The table holds 11 crystals of space group P3m1. It lists their formation energy, density and mean nearest-neighbour distance. UPET was used to compute these with PET-OMat-S+D3(BJ). The column for mean atomic mass needs no calculation. It follows directly from the formula.

\begin{tabular}{lrrrr}
\hline
crystal & formation energy (eV/atom) & density (g/cm³) & mean atomic mass (u) & mean nearest-neighbour distance (Å) \\
\hline
ZrSnS4 & -1.1068 & 4.18 & 56.4 & 2.57 \\
MgZn2CdS4 & -0.9585 & 3.81 & 49.5 & 2.37 \\
MgCdSe2 & -0.8848 & 4.49 & 73.7 & 2.59 \\
Al2SeS & -0.7734 & 3.00 & 41.2 & 2.38 \\
MgZnCd2Se4 & -0.7282 & 4.95 & 78.8 & 2.55 \\
LuCuPI & -0.6511 & 6.56 & 99.1 & 2.42 \\
Ga3InSe3S & -0.5486 & 4.97 & 74.1 & 2.49 \\
Ga4TeSe3 & -0.4761 & 5.18 & 80.4 & 2.49 \\
MoTeSe & -0.4573 & 7.65 & 100.8 & 2.61 \\
ZnGeN2 & -0.1477 & 5.91 & 41.5 & 1.88 \\
AlBSb2 & 0.3447 & 5.03 & 70.3 & 2.40 \\
\hline
\end{tabular}

The density mostly grows with the formation energy. A few crystals may break this pattern. Compare AlBSb2 with LuCuPI. The formation energy is higher for AlBSb2, at 0.3447 eV/atom against −0.6511 eV/atom. The density of AlBSb2, 5.03 g/cm³, is nevertheless lower than that of LuCuPI, 6.56 g/cm³. Among the crystals here, 4 contain sulfur. For these, the formation energy averages −0.8468 eV/atom. For all others it averages −0.4286 eV/atom.

These results do not tell us whether every crystal here can be made. Some of them exist only on paper.